Calculations with PBEsol+D3(BJ), performed in SIESTA 5.4.2, yield the effective electron masses of the 15 crystals that contain indium listed below. The structures used here are those obtained earlier by relaxation with PBEsol. The mean atomic mass is determined by the formula alone and requires no calculation.

| crystal | mean atomic mass (u) | electron mass (mₑ) |
|---|---|---|
| AlIn4P5 (Cm) | 64 | 0.093 |
| Al2GaInO6 (R32) | 33 | 0.279 |
| Mg2Al3InO8 (Cm) | 27 | 0.338 |
| AlInAs2 (P-4m2) | 73 | 0.059 |
| AlGa2InAs4 (Pm) | 73 | 0.034 |
| Al3Ga2InAs6 (P1) | 65 | 0.072 |
| Al3GaInAs5 (Imm2) | 64 | 0.079 |
| AlGaIn2O6 (R3) | 42 | 0.226 |
| AlGa2InP4 (Pm) | 51 | 0.158 |
| AlInB6N8 (Cm) | 20 | 0.584 |
| AlGaInAs3 (P1) | 73 | 0.048 |
| Al2GaIn2As5 (R3m) | 73 | 0.037 |
| Al5InN6 (Cm) | 28 | 0.311 |
| AlGa2InAs2P2 (Pm) | 62 | 0.093 |
| Al2GaInO6 (Cm) | 33 | 0.285 |

A larger effective electron mass goes, as a rule, with a lower mean atomic mass. The 7 crystals that contain arsenic have a mean effective electron mass of 0.060 mₑ. For the remaining crystals the mean is 0.284 mₑ. Of all crystals listed, AlInB6N8 has the largest effective electron mass (0.584 mₑ) and AlGa2InAs4 the smallest (0.034 mₑ).